# Crystals of space group P4/mmm, calculated density, elastic constant C12, transverse speed of sound and minimum direct gap

The table lists the density, elastic constant C12, transverse speed of sound and minimum direct gap of 8 crystals of space group P4/mmm. All values were calculated with PBE in CP2K 2026.2.

| crystal | density (g/cm³) | C12 (GPa) | transverse speed of sound (km/s) | minimum direct gap (eV) |
|---|---|---|---|---|
| KNaTa2O6 | 6.851 | 76.81 | 4.17 | 2.3 |
| CaZrSeO2 | 4.263 | 74.96 | 3.66 | 2.5 |
| BaZrSeO2 | 5.564 | 107.17 | 3.27 | 2.0 |
| Rb2Zr2O5 | 4.624 | 113.05 | 2.97 | 1.9 |
| LaSc2S4Cl | 2.824 | 61.19 | 2.39 | 0.6 |
| LaSc2S4Br | 3.052 | 58.59 | 2.24 | 0.6 |
| LaSc2S4I | 3.244 | 54.77 | 2.12 | 0.6 |
| SnPb3Te4 | 7.398 | 42.66 | 1.90 | 0.3 |

The elastic constant C12 spans from 42.66 GPa for SnPb3Te4 to 113.05 GPa for Rb2Zr2O5. In most cases, where the elastic constant C12 is higher, the transverse speed of sound is higher. Rb2Zr2O5 goes against this. Its elastic constant C12 is higher than that of KNaTa2O6 (113.05 GPa against 76.81 GPa). Yet its transverse speed of sound is lower (2.97 km/s against 4.17 km/s). Among the 3 crystals that contain zirconium, the mean elastic constant C12 is 98.39 GPa. Among the others it is 58.80 GPa.